Computed surface energy and mean nearest-neighbour distance for films with (100) faces

Using UPET 0.3.1 at the PET-OMAD-S level, the surface energy and mean nearest-neighbour distance were worked out for 11 films with (100) faces, as the table shows.

```json
[
  {"crystal": "Ti2Mo3(100)", "crystal structure": "C2/m", "film": "12.7 Å", "surface energy (J/m²)": 2.276, "mean nearest-neighbour distance (Å)": 2.587},
  {"crystal": "NbAs(100)", "crystal structure": "I4_1md", "film": "3.4 Å", "surface energy (J/m²)": 2.016, "mean nearest-neighbour distance (Å)": 2.517},
  {"crystal": "ZrTiSi2(100)", "crystal structure": "P2_1/m", "film": "15.4 Å", "surface energy (J/m²)": 1.883, "mean nearest-neighbour distance (Å)": 2.541},
  {"crystal": "WP2(100)", "crystal structure": "C2/m", "film": "11.2 Å", "surface energy (J/m²)": 1.699, "mean nearest-neighbour distance (Å)": 2.397},
  {"crystal": "PtSi(100)", "crystal structure": "Pnma", "film": "11.3 Å", "surface energy (J/m²)": 1.633, "mean nearest-neighbour distance (Å)": 2.394},
  {"crystal": "HfTiO4(100)", "crystal structure": "I-4m2", "film": "5.8 Å", "surface energy (J/m²)": 0.866, "mean nearest-neighbour distance (Å)": 1.884},
  {"crystal": "La3Sc(100)", "crystal structure": "Imm2", "film": "5.4 Å", "surface energy (J/m²)": 0.821, "mean nearest-neighbour distance (Å)": 3.241},
  {"crystal": "BaNiS2(100)", "crystal structure": "P4/nmm", "film": "6.6 Å", "surface energy (J/m²)": 0.718, "mean nearest-neighbour distance (Å)": 2.426},
  {"crystal": "V2O5(100)", "crystal structure": "Pmmn", "film": "8.8 Å", "surface energy (J/m²)": 0.691, "mean nearest-neighbour distance (Å)": 1.679},
  {"crystal": "Cd5Se2S3(100)", "crystal structure": "I-4m2", "film": "6.3 Å", "surface energy (J/m²)": 0.412, "mean nearest-neighbour distance (Å)": 2.509},
  {"crystal": "MgHg2Te2Se(100)", "crystal structure": "I-4m2", "film": "6.9 Å", "surface energy (J/m²)": 0.240, "mean nearest-neighbour distance (Å)": 2.694}
]
```

The mean nearest-neighbour distances did not follow the surface energies in any evident way. Among these crystals, La3Sc(100) had the largest mean nearest-neighbour distance, at 3.241 Å, and V2O5(100) the smallest, at 1.679 Å.